Comparison of point defects in crystals that contain oxygen by gap between filled and empty levels and outward shift of the neighbours

For 18 point defects in crystals that contain oxygen, the gap between filled and empty levels and outward shift of the neighbours given below were calculated with r2SCAN+D4 in the unnamed plane-wave code.

```
crystal	crystal structure	defect	gap between filled and empty levels (eV)	mean outward shift of neighbours (Å)
AlGaO3	R3c	Al-on-Ga antisite, cell of 40 atoms	5.017	-0.1
Mg3ZnO4	Cmmm	Zn-on-Mg antisite (site 2 of 2), cell of 32 atoms	4.017	0.0
AlGa3O6	R3	O vacancy (site 2 of 2), cell of 39 atoms	3.200	-0.1
ThSiO4	I4_1/amd	O vacancy, cell of 35 atoms	3.193	-0.2
Ba2SiO4	Pnma	O vacancy (site 1 of 3), cell of 27 atoms	2.609	-0.1
AgCNO	Cmcm	O vacancy, cell of 31 atoms	2.584	0.0
In4AsPO10	P1	O vacancy (site 6 of 10), cell of 31 atoms	2.369	-0.1
ZnO	zinc blende	O vacancy, cell of 31 atoms	2.234	-0.2
Mg2Zn5O7	R3m	Zn-on-Mg antisite (site 1 of 2), cell of 42 atoms	1.458	0.0
K2O	antifluorite	O vacancy, cell of 47 atoms	1.002	0.2
Mg3Zn2O5	R-3m	O vacancy (next to 6 Mg), cell of 39 atoms	0.812	0.0
MgZn3Cd2O6	Cm	Cd vacancy (site 1 of 2), cell of 35 atoms	0.000	0.0
MgZnCdO3	P3m1	Cd vacancy, cell of 23 atoms	0.000	0.1
LaAgO2	P6_3/mmc	La-on-Ag antisite, cell of 32 atoms	0.000	0.1
LiHO	P4/nmm	Li vacancy, cell of 47 atoms	0.000	0.2
MgZnO2	R-3m	Zn vacancy, cell of 31 atoms	0.000	0.1
Ba2LaSbO6	R-3	Sb vacancy, cell of 39 atoms	0.000	0.3
MgZnSiO4	Imma	Zn vacancy, cell of 27 atoms	0.000	0.1
```

- Crystals with a larger gap between filled and empty levels tend to have a smaller outward shift of the neighbours.
- The Zn-on-Mg antisite in Mg3ZnO4 is an exception: its gap between filled and empty levels is larger than that of the O vacancy in ZnO (4.017 eV against 2.234 eV), yet its outward shift of the neighbours is larger (0.0 Å against -0.2 Å).
- Comparing the O vacancy in K2O with the Cd vacancy in MgZn3Cd2O6 gives a further deviation, since the O vacancy in K2O combines the larger gap between filled and empty levels (1.002 eV, against 0.000 eV for the Cd vacancy in MgZn3Cd2O6) with the larger outward shift of the neighbours (0.2 Å, against 0.0 Å).